Band gap, effective hole mass and effective electron mass of crystals that contain selenium

The band gap, effective hole mass and effective electron mass were calculated for 7 crystals that contain selenium. The method is LAK. The program is VASP. Before these calculations, the structures were relaxed with PBE. The mean atomic mass is not a calculated result. It follows from the formula.

| crystal | band gap (eV) | hole mass (mₑ) | electron mass (mₑ) | mean atomic mass (u) |
|---|---|---|---|---|
| CaIn2Se4 (I-42m) | 1.670 | 1.504 | 0.2 | 83.7 |
| Rb2Pd3Se4 (Fddd) | 1.205 | 1.667 | 0.8 | 89.6 |
| Cd3Sn3Se5S (P3m1) | 0.657 | 0.983 | 0.8 | 93.4 |
| MgPb3Se4 (R-3m) | 1.024 | 0.206 | 0.3 | 120.2 |
| NbTl6AsSe8 (P-43m) | 1.389 | 1.143 | 0.5 | 126.6 |
| CdPbTeSe (R3m) | 0.582 | 0.494 | 0.2 | 131.5 |
| HgPbTeSe (R3m) | 0.378 | 0.754 | 0.1 | 153.6 |

The largest value of the band gap is 1.670 eV, for CaIn2Se4. The smallest is 0.378 eV, for HgPbTeSe. Crystals with a higher mean atomic mass mostly have a smaller band gap.

One exception is NbTl6AsSe8. It has a higher mean atomic mass than Cd3Sn3Se5S (126.6 u against 93.4 u), but a larger band gap (1.389 eV against 0.657 eV). The mean band gap is 0.661 eV for the crystals that contain lead. There are 3 of them. The mean for all other crystals is 1.230 eV.